The following table gives calculated volume per atom, transverse speed of sound, Poisson's ratio and formation energy for 10 crystals of three elements. The calculations used r2SCAN+rVV10 and were carried out in the unnamed plane-wave code.

| crystal | structure | volume per atom (Å³) | transverse speed of sound (km/s) | Poisson's ratio | formation energy (eV/atom) |
|---|---|---|---|---|---|
| Sn3PbTe4 | Pm-3m | 32.361 | 2.1 | 0.23 | −0.328 |
| BaMg4Si3 | P4/mmm | 22.653 | 4.1 | 0.17 | −0.348 |
| CaPd5Se | P4/mmm | 16.842 | 2.1 | 0.35 | −0.447 |
| Ba3SrSi8 | R32 | 24.686 | 3.1 | 0.23 | −0.461 |
| NaAgSe | P4/nmm | 21.227 | 1.9 | 0.30 | −0.731 |
| Al3NiPt | P3m1 | 14.693 | 3.4 | 0.26 | −0.830 |
| Ca4Bi2O | I4/mmm | 26.089 | 2.5 | 0.22 | −1.755 |
| Be3HgO4 | I-42m | 8.912 | 3.4 | 0.31 | −2.083 |
| Be3CdO4 | I-42m | 8.666 | 4.1 | 0.30 | −2.355 |
| CaBe3O4 | I-42m | 8.604 | 4.5 | 0.32 | −2.777 |

The table shows an inverse tendency between Poisson's ratio and volume per atom. A higher Poisson's ratio mostly comes with a smaller volume per atom. CaPd5Se and Be3CdO4 go against this tendency. The Poisson's ratio of CaPd5Se (0.35) is higher than that of Be3CdO4 (0.30), yet its volume per atom (16.842 Å³) is larger than the volume per atom of Be3CdO4 (8.666 Å³). Of the crystals listed, CaPd5Se has the highest Poisson's ratio (0.35) and BaMg4Si3 has the lowest Poisson's ratio (0.17).